## Table of maximum gap near the Fermi level and maximum atomic spin moment for iron-doped crystals

We look at 7 iron-doped crystals. The table gives their maximum gap near the Fermi level and maximum atomic spin moment. The values were calculated in VASP 6.6.1 with HSE06. The crystal structures were relaxed beforehand with r2SCAN.

```
crystal      crystal structure                      defect  max. gap near the Fermi level (eV)  max. spin moment of an atom (μB)
GaCuSe2                  I-42d  Fe-doped, cell of 32 atoms                               1.033                             3.798
Al3As2P                   P3m1  Fe-doped, cell of 24 atoms                               1.051                             3.756
MgMnO2                    C2/m  Fe-doped, cell of 32 atoms                               3.311                             4.533
Cu2ZnSnS4                I-42m  Fe-doped, cell of 32 atoms                               1.111                             3.817
MgZn6Te2Se5                R3m  Fe-doped, cell of 42 atoms                               1.105                             3.482
PdS                     P4_2/m  Fe-doped, cell of 32 atoms                               0.666                             2.106
Zn3Hg2Se5                  R3m  Fe-doped, cell of 30 atoms                               0.747                             3.550
```

Fe-doped MgMnO2 has the largest maximum atomic spin moment in the table, 4.533 μB. The smallest maximum atomic spin moment belongs to Fe-doped PdS, with 2.106 μB. Crystals with a larger maximum atomic spin moment mostly have a larger maximum gap near the Fermi level as well. Fe-doped GaCuSe2 has a larger maximum atomic spin moment than Fe-doped MgZn6Te2Se5 (3.798 μB against 3.482 μB). Yet its maximum gap near the Fermi level is smaller: 1.033 eV against 1.105 eV.